The minimum optical phonon frequency, mean nearest-neighbour distance and maximum zone-centre phonon frequency without LO shift shown here for 8 crystals that contain tantalum are calculated values. MACE 0.3.16 was used, with MACE-MPA-0 as the method.

```
crystal    structure  min. optical phonon at Γ (cm⁻¹)  mean nearest-neighbour distance (Å)  max. phonon at Γ, no LO shift (cm⁻¹)
KYTaAlO6        P4mm                              -50                                2.071                                 779.0
YTaNbInO8         P2                               91                                1.985                                 770.1
HfTaO4        I4_1/a                              -78                                1.989                                 662.2
TaNb2C3        P-3m1                              100                                2.236                                 626.1
Ta3NbS10        P4mm                              -94                                2.333                                 490.3
Ta4Al11Rh       C222                               57                                2.661                                 376.4
HfTaMoSi6         P2                              113                                2.572                                 373.7
TaRu2Ge       P4/mmm                              121                                2.667                                 225.6
```

In general, the maximum zone-centre phonon frequency without LO shift is lower where the mean nearest-neighbour distance is larger. An exception is found for KYTaAlO6 and YTaNbInO8: the mean nearest-neighbour distance of KYTaAlO6 is larger (2.071 Å against 1.985 Å), yet its maximum zone-centre phonon frequency without LO shift is higher (779.0 cm⁻¹ against 770.1 cm⁻¹).

Where a phonon frequency in the table is shown with a minus sign, an imaginary frequency is meant, and the structure is not stable in this form.